This table gives density of states near the Fermi level, Fermi velocity and c-axis Drude plasma energy for 11 crystals of three elements. Calculations done in SIESTA 5.4.2 at the LDA level. Note on geometry. Relaxed earlier with PBEsol, a different method.

| crystal | DOS within 0.2 eV of the Fermi level (states/eV per atom) | mean Fermi velocity (×10⁵ m/s) | c-axis Drude plasma energy (eV) |
|---|---|---|---|
| WSiGe (I4mm) | 0.2 | 4.94 | 3.2 |
| TaSiC2 (R-3m) | 0.3 | 6.66 | 6.4 |
| TiWC (P3m1) | 0.4 | 2.20 | 1.9 |
| HfWC (P3m1) | 0.4 | 2.25 | 1.7 |
| WSiC2 (R3m) | 0.4 | 3.47 | 2.9 |
| TiWN (P3m1) | 0.4 | 5.46 | 5.7 |
| NbSiC2 (R3m) | 0.5 | 3.46 | 3.8 |
| HfWSi (P3m1) | 0.5 | 3.63 | 3.0 |
| TaSiC2 (P-4m2) | 0.5 | 4.13 | 3.8 |
| NbSiC2 (P-4m2) | 0.6 | 3.54 | 3.8 |
| MoSiC2 (P-4m2) | 0.7 | 3.97 | 4.9 |

TaSiC2 (R-3m) has the highest c-axis Drude plasma energy in the table, 6.4 eV. HfWC has the lowest, 1.7 eV. Where the Fermi velocity is higher, the c-axis Drude plasma energy is mostly higher as well. One case that does not fit: HfWSi against NbSiC2 (R3m). The Fermi velocity of HfWSi is higher (3.63 ×10⁵ m/s against 3.46 ×10⁵ m/s). Its c-axis Drude plasma energy is lower (3.0 eV against 3.8 eV). A further exception is WSiGe versus NbSiC2 (P-4m2). WSiGe has Fermi velocity 4.94 ×10⁵ m/s and c-axis Drude plasma energy 3.2 eV. NbSiC2 (P-4m2) has Fermi velocity 3.54 ×10⁵ m/s and c-axis Drude plasma energy 3.8 eV. The higher Fermi velocity goes with the lower c-axis Drude plasma energy here too.